The following table reports calculated values of the Young's modulus, mean nearest-neighbour distance and Debye temperature for 15 crystals of space group P2/m that contain tin, obtained at the MACE-MPA-0 level in MACE 0.3.16.

| crystal | Young's modulus (GPa) | mean nearest-neighbour distance (Å) | elastic Debye temperature (K) |
|---|---|---|---|
| HgSnPb2Te4 | 31 | 3.1642 | 126 |
| Sn4Te2SeS | 53 | 3.0338 | 199 |
| Sn4Pb2Se3S3 | 55 | 2.9899 | 204 |
| BeSnPb2Te4 | 37 | 2.9044 | 150 |
| Cd2Sn4Se3S3 | 49 | 2.8708 | 205 |
| CuAuSnBi | 52 | 2.7532 | 157 |
| Pd5PtSn8 | 63 | 2.7522 | 191 |
| PdPt5Sn8 | 76 | 2.7445 | 190 |
| Mg3Sn3Se2S4 | 54 | 2.6867 | 258 |
| CoAgAu2Sn4 | 64 | 2.6781 | 186 |
| CrCoSn2 | 131 | 2.6358 | 320 |
| Ni3Cu2Ag3Sn4 | 48 | 2.6014 | 183 |
| Si5Sn | 97 | 2.4108 | 405 |
| HfCd4SnO8 | 118 | 2.1540 | 334 |
| HfZn4SnO8 | 153 | 1.9840 | 424 |

On the whole, the mean nearest-neighbour distance and the Young's modulus move in opposite directions: where the mean nearest-neighbour distance is larger, the Young's modulus is usually lower. One pair that goes against it is Sn4Pb2Se3S3 and Ni3Cu2Ag3Sn4. Although Sn4Pb2Se3S3 has the larger mean nearest-neighbour distance, 2.9899 Å compared with 2.6014 Å, its Young's modulus of 55 GPa is higher than the 48 GPa of Ni3Cu2Ag3Sn4. A similar mean nearest-neighbour distance does not guarantee a similar Young's modulus: CrCoSn2 and Ni3Cu2Ag3Sn4, with 2.6358 Å and 2.6014 Å, have Young's moduli of 131 GPa and 48 GPa. Some of the crystals considered here exist only on paper, and calculations of this kind do not reveal whether all of them can be made.